Crystals that contain gallium and their calculated formation energy, volume per atom and net spin moment per atom

For 11 crystals that contain gallium the table gives formation energy, volume per atom and net spin moment per atom. The numbers were calculated with PBE+U, run in VASP. The mean atomic mass column comes from the formula alone, not from the calculations.

```
crystal                mean atomic mass (u)  formation energy (eV/atom)  volume per atom (Å³)  net moment per atom (μB)
Gd3GaO6 (Cmc2_1)                       63.7                       -3.50                 14.26                     2.100
K2GaNiF7 (Imma)                        30.9                       -2.88                 14.64                     0.000
Mn4AlGaO7 (P6_3/mmc)                   33.0                       -2.17                 12.43                     0.000
Cs2V2Ga2O7 (C2/m)                      47.6                       -2.08                 22.21                     0.000
LiGa3Co2O8 (Pmna)                      33.0                       -1.95                  9.74                     0.000
Eu5Ga3Pt2 (Cmcm)                      135.9                       -0.61                 28.52                     3.641
EuY2Ga6Ni9 (P6/mmm)                    70.9                       -0.51                 15.29                     0.388
Gd4Mn3Ga8Sn8 (P4/mmm)                 100.1                       -0.29                 21.57                     0.975
EuAl4Ga4Fe4 (I4/mmm)                   58.6                       -0.28                 15.09                     0.055
Gd2Ga2Rh15C3 (R-3m)                    92.4                       -0.15                 15.02                     0.640
Eu10AlGa3Ru6 (R3)                     118.1                       -0.03                 25.40                     3.491
```

As the net spin moment per atom goes up, the mean atomic mass mostly goes up with it. Gd3GaO6 breaks this: its net spin moment per atom is larger than that of Gd2Ga2Rh15C3, 2.100 μB against 0.640 μB, yet its mean atomic mass is lower, 63.7 u against 92.4 u. The 4 crystals that contain europium have a mean net spin moment per atom of 1.894 μB. For the others it is 0.531 μB.